The following table holds calculated mean nearest-neighbour distance, maximum zone-centre phonon frequency without LO shift and density for 12 crystals of space group P3m1. The calculations used PBE and were run in CP2K 2026.2.

```json
[
  {"crystal": "TaGeSnC", "mean nearest-neighbour distance (Å)": 2.2322, "max. phonon at Γ, no LO shift (cm⁻¹)": 648, "density (g/cm³)": 8.416},
  {"crystal": "ScAlN2", "mean nearest-neighbour distance (Å)": 1.9521, "max. phonon at Γ, no LO shift (cm⁻¹)": 654, "density (g/cm³)": 3.305},
  {"crystal": "CaHfS3", "mean nearest-neighbour distance (Å)": 2.6242, "max. phonon at Γ, no LO shift (cm⁻¹)": 349, "density (g/cm³)": 4.683},
  {"crystal": "ZnCdHgSe3", "mean nearest-neighbour distance (Å)": 2.5992, "max. phonon at Γ, no LO shift (cm⁻¹)": 191, "density (g/cm³)": 6.035},
  {"crystal": "ZnCdHgTe3", "mean nearest-neighbour distance (Å)": 2.7827, "max. phonon at Γ, no LO shift (cm⁻¹)": 197, "density (g/cm³)": 6.111},
  {"crystal": "SiSnC2", "mean nearest-neighbour distance (Å)": 1.9874, "max. phonon at Γ, no LO shift (cm⁻¹)": 822, "density (g/cm³)": 5.251},
  {"crystal": "B3AsPN", "mean nearest-neighbour distance (Å)": 1.8050, "max. phonon at Γ, no LO shift (cm⁻¹)": 968, "density (g/cm³)": 3.988},
  {"crystal": "ZnHgS2", "mean nearest-neighbour distance (Å)": 2.4265, "max. phonon at Γ, no LO shift (cm⁻¹)": 306, "density (g/cm³)": 5.827},
  {"crystal": "Zn2HgTe2S", "mean nearest-neighbour distance (Å)": 2.5715, "max. phonon at Γ, no LO shift (cm⁻¹)": 298, "density (g/cm³)": 5.932},
  {"crystal": "SrHfS3", "mean nearest-neighbour distance (Å)": 2.6475, "max. phonon at Γ, no LO shift (cm⁻¹)": 348, "density (g/cm³)": 5.051},
  {"crystal": "BaGaGeH", "mean nearest-neighbour distance (Å)": 2.1894, "max. phonon at Γ, no LO shift (cm⁻¹)": 1069, "density (g/cm³)": 5.224},
  {"crystal": "ZnCdHgS3", "mean nearest-neighbour distance (Å)": 2.4764, "max. phonon at Γ, no LO shift (cm⁻¹)": 308, "density (g/cm³)": 5.354}
]
```

No crystal here exceeds BaGaGeH in maximum zone-centre phonon frequency without LO shift, and none falls below ZnCdHgSe3. On the whole, a higher maximum zone-centre phonon frequency without LO shift goes with a smaller mean nearest-neighbour distance.

CaHfS3 and ZnHgS2 go against this tendency: CaHfS3 has the higher maximum zone-centre phonon frequency without LO shift of the two (349 cm⁻¹ against 306 cm⁻¹), yet its mean nearest-neighbour distance, 2.6242 Å, is larger than that of ZnHgS2, 2.4265 Å. The comparison of SrHfS3 with Zn2HgTe2S gives one more exception. The maximum zone-centre phonon frequency without LO shift is higher for SrHfS3 (348 cm⁻¹) than for Zn2HgTe2S (298 cm⁻¹), whereas SrHfS3's mean nearest-neighbour distance of 2.6475 Å is larger than the 2.5715 Å found for Zn2HgTe2S. The series ZnCdHgS3 308 cm⁻¹, ZnCdHgSe3 191 cm⁻¹, ZnCdHgTe3 197 cm⁻¹ replaces one element by the next one down its group, yet the maximum zone-centre phonon frequency without LO shift rises at some steps and falls at others.